**Point defects in crystals that contain oxygen, calculated maximum shift of a host atom and defect formation energy**

Listed here are 10 point defects in crystals that contain oxygen and their maximum shift of a host atom and defect formation energy, each value calculated by VASP with PBEsol.

| crystal | crystal structure | defect | max. shift of a host atom (Å) | defect formation energy (eV) |
|---|---|---|---|---|
| PbGeO3 | C2/m | Ne interstitial, cell of 31 atoms | 1.7 | 1.5 |
| Ba2TiTaO6 | P4/mmm | O interstitial, cell of 31 atoms | 1.0 | -0.8 |
| ZnIn4CdO8 | F-43m | O interstitial, cell of 29 atoms | 0.7 | 1.4 |
| KLiTa2O6 | C2 | Ta vacancy (site 2 of 2), cell of 29 atoms | 0.7 | 16.3 |
| BaO2 | I4/mmm | O vacancy, cell of 23 atoms | 0.4 | -2.2 |
| LiNbO3 | R-3 | Nb-on-Li antisite, cell of 40 atoms | 0.2 | 2.5 |
| ZnO | zinc blende | Zn vacancy, cell of 31 atoms | 0.2 | 2.5 |
| ZrTi2Pb3O9 | Pm | Zr-on-Ti antisite (5-fold site), cell of 30 atoms | 0.1 | -0.6 |
| Ba2ZnWO6 | Fm-3m | Zn vacancy, cell of 39 atoms | 0.1 | 6.0 |
| NbPbO3 | cubic perovskite | Pb vacancy, cell of 39 atoms | 0.1 | -1.6 |

The defect formation energy of the Ta vacancy in KLiTa2O6, 16.3 eV, is the highest in the table. That of the O vacancy in BaO2, -2.2 eV, is the lowest. Between maximum shift of a host atom and defect formation energy the table shows no evident link. The defect energies are for neutral defects, with atoms exchanged with the pure elements.